Below, the minimum direct gap and volume per atom are listed for 10 crystals that contain silicon. These values were obtained from calculations with rVV10 in the unnamed code. The column with the mean atomic mass is given by the formula alone and is not a calculated result.

```
crystal    structure  mean atomic mass (u)  minimum direct gap (eV)  volume per atom (Å³)
SiO2        fluorite                  20.0                    1.956                  8.13
HfSi2GeO8       Pmm2                  36.3                    2.640                 10.77
Si7GeC8         P3m1                  22.8                    3.470                 10.82
SiGeO4        I4_1/a                  27.5                    3.170                 11.35
Al2Si4O11        P-1                  20.1                    3.905                 13.18
GeSiC2         P-6m2                  31.2                    1.634                 15.73
SiP             C2/m                  29.5                    1.081                 20.94
SiS2        P4_2/nmc                  30.7                    1.923                 21.23
SiGeP2          P3m1                  40.7                    1.250                 23.71
SiSe2         C222_1                  62.0                    1.712                 28.68
```

Where the mean atomic mass is higher, the volume per atom is mostly larger too. This does not hold for HfSi2GeO8 and Al2Si4O11. The mean atomic mass of HfSi2GeO8 is higher (36.3 u against 20.1 u), but its volume per atom is smaller, at 10.77 Å³ against 13.18 Å³. For the 4 crystals that contain oxygen, the mean volume per atom is 10.86 Å³. For the remaining ones, it is 20.19 Å³.